## The degrees of spin polarisation near the Fermi level of crystals of three elements

The table below lists the degrees of spin polarisation near the Fermi level of 15 crystals of three elements, as calculated with rev-vdW-DF2 in VASP. Unlike the other columns, the mean atomic mass was not calculated but taken from the formula.

| crystal | degree of spin polarisation (%) | mean atomic mass (u) |
|---|---|---|
| MgCu3O4 (I4mm) | 12 | 34.9 |
| MnZnO2 (P4mm) | 16 | 38.1 |
| CrFeCl4 (Cm) | 52 | 41.6 |
| CrSeS (P3m1) | 76 | 54.3 |
| Mn2SbP2 (P6_3/mmc) | 25 | 58.7 |
| MnNiSe2 (R3m) | 46 | 67.9 |
| Mn2TlS2 (I4/mmm) | 37 | 75.7 |
| VSn2Se6 (P-3m1) | 68 | 84.7 |
| RuAsBr (P-6m2) | 4 | 85.3 |
| Co3Ni3Pt2 (P4mm) | 58 | 92.9 |
| VCrTe4 (P2/m) | 68 | 102.2 |
| ReSnSe4 (P3m1) | 54 | 103.5 |
| NbCrTe4 (P2/m) | 7 | 109.2 |
| TaCrTe4 (P2/m) | 6 | 123.9 |
| PtReTe4 (P2/m) | 10 | 148.6 |

There is no obvious connection here between degree of spin polarisation near the Fermi level and mean atomic mass. No crystal in the table exceeds CrSeS in degree of spin polarisation near the Fermi level, which reaches 76 % there, and none falls below RuAsBr, at 4 %.

In the series VCrTe4 68 %, NbCrTe4 7 %, TaCrTe4 6 %, only one element changes, moving down its group, and the degree of spin polarisation near the Fermi level falls at each step. Dividing the table into the 4 crystals that contain selenium and those that do not gives mean degree of spin polarisation near the Fermi level values of 61 % and 27 % respectively.